Calculations with MS0 in VASP yield the mean nearest-neighbour distance and density of 10 crystals that contain nickel, which the table collects. The mean atomic mass requires no calculation of the crystal. It follows from the formula alone.

```
crystal   structure  mean atomic mass (u)  mean nearest-neighbour distance (Å)  density (g/cm³)
InNiAu2      P4/mmm                 141.9                                2.822           14.773
HfNi2Si2     I4/mmm                  70.4                                2.364            8.855
TaNiSi4        R-3m                  58.7                                2.355            6.657
HfNiSi4        R-3m                  58.3                                2.378            6.325
NiPd3Si8      Pm-3m                  50.2                                2.397            5.494
NiPdSi4      P4/mmm                  46.2                                2.379            5.308
ZrNiSi4        R-3m                  43.7                                2.384            4.661
Ni3PdSi8      Pm-3m                  42.3                                2.360            5.096
NiSi2      fluorite                  38.3                                2.334            4.871
TiNiSi4        R-3m                  36.5                                2.360            4.147
```

In most cases, where the mean atomic mass is higher, the density is higher too. Compare ZrNiSi4 and Ni3PdSi8: the first has the higher mean atomic mass, 43.7 u against 42.3 u, but its density is lower, 4.661 g/cm³ against 5.096 g/cm³. In ZrNiSi4 the atoms weigh more on average than in Ni3PdSi8, yet ZrNiSi4 is less dense. The reason is the larger volume per atom, 15.573 Å³ as against 13.773 Å³. The highest density in the table belongs to InNiAu2, the lowest density to TiNiSi4.